Listed here are 9 crystals that contain selenium together with their band gap and effective electron mass, each obtained from a TM calculation in VASP 6.6.1.

| crystal | structure | band gap (eV) | electron mass (mₑ) |
|---|---|---|---|
| BeCd5Te4Se2 | P3m1 | 0.51 | 0.11 |
| In2Se2S | Cm | 0.43 | 0.13 |
| Ag2Se | Pn-3m | 1.55 | 0.28 |
| Na2Se | Pn-3m | 1.44 | 0.31 |
| Al4SeC2S | I-4 | 1.46 | 0.31 |
| Au2Se | Pn-3m | 1.96 | 0.34 |
| Al2Se2S | Cm | 1.39 | 0.38 |
| SrMnSeO6 | P312 | 1.14 | 0.82 |
| LaNbSe4 | I4_1/a | 0.90 | 1.55 |

At 1.55 mₑ, the effective electron mass of LaNbSe4 is the largest listed here. The smallest value, 0.11 mₑ, is that of BeCd5Te4Se2. No clear connection between the band gap and the effective electron mass can be seen among these crystals.